A table of crystals of space group Pmm2 that contain oxygen with their minimum direct gaps

For 13 crystals of space group Pmm2 that contain oxygen, the minimum direct gaps given below were calculated with LDA using Quantum ESPRESSO. The mean atomic mass was obtained from the chemical formula rather than from the calculations.

| crystal | minimum direct gap (eV) | mean atomic mass (u) |
|---|---|---|
| KLaZr2O6 | 3.368 | 45.64 |
| NaLaTi2O6 | 2.134 | 35.36 |
| BaSrZr2O6 | 3.318 | 50.34 |
| KLaHf2O6 | 3.719 | 63.10 |
| Zr2HfTiO8 | 2.905 | 44.73 |
| NaLaSn2O6 | 2.375 | 49.53 |
| NbAlPb2O6 | 1.354 | 63.03 |
| LiLaTi2O6 | 2.081 | 33.76 |
| Hf3TiO8 | 2.846 | 59.28 |
| LiLaSn2O6 | 2.222 | 47.93 |
| BaSrHfTiO6 | 2.606 | 54.73 |
| ScNbPb2O6 | 2.287 | 64.83 |
| ZrHfPb2O6 | 2.492 | 78.01 |

The minimum direct gap ranges from 1.354 eV for NbAlPb2O6 to 3.719 eV for KLaHf2O6. The minimum direct gap and the mean atomic mass vary here without a clear connection. A mean minimum direct gap of 2.044 eV holds for the 3 crystals that contain lead, against 2.757 eV for the rest.